I calculated the ionisation energy, electron affinity and band gap of 10 films with (010) faces with r2SCAN, using the unnamed plane-wave code, and the values are collected in the table below. Before these calculations I had relaxed the crystal structures with PBE.

```
crystal            crystal structure                     film  ionisation energy (eV)  electron affinity (eV)  band gap (eV)
Mg2ZnCdO4(010)                    Cm                    5.1 Å                   5.817                    3.62            2.2
Cd2HgTe2Se(010)                 Imm2                    6.9 Å                   5.445                    4.08            1.4
Mg3Zn4Co2O9(010)                   –  15 Å, Co at the surface                   5.314                    4.57            0.7
AlGaIn3As3N2(010)                 Cm                    7.8 Å                   5.245                    4.24            1.0
TiVO4(010)                    Pmn2_1                    3.7 Å                   5.148                    4.74            0.4
AlGaInBSb4(010)                   Cm                   10.7 Å                   4.874                    4.14            0.7
SiGe2Pb(010)                      Cm                    4.2 Å                   4.809                    4.32            0.5
ScAlIn2N4(010)                    Cm                    5.2 Å                   4.804                    3.79            1.0
Ge2Sn2C(010)                      Cm                    3.9 Å                   4.686                    3.99            0.7
ZrO2(010)                     P2_1/c                    7.9 Å                   3.851                    1.29            2.6
```

The spread in band gap is set by ZrO2(010), at 2.6 eV, and TiVO4(010), at 0.4 eV. There is a loose tendency for crystals with a larger band gap to have a smaller electron affinity. One case that goes against this is AlGaIn3As3N2(010) and Ge2Sn2C(010): AlGaIn3As3N2(010) has the larger band gap of the two (1.0 eV against 0.7 eV), yet its electron affinity of 4.24 eV is larger than the 3.99 eV of Ge2Sn2C(010).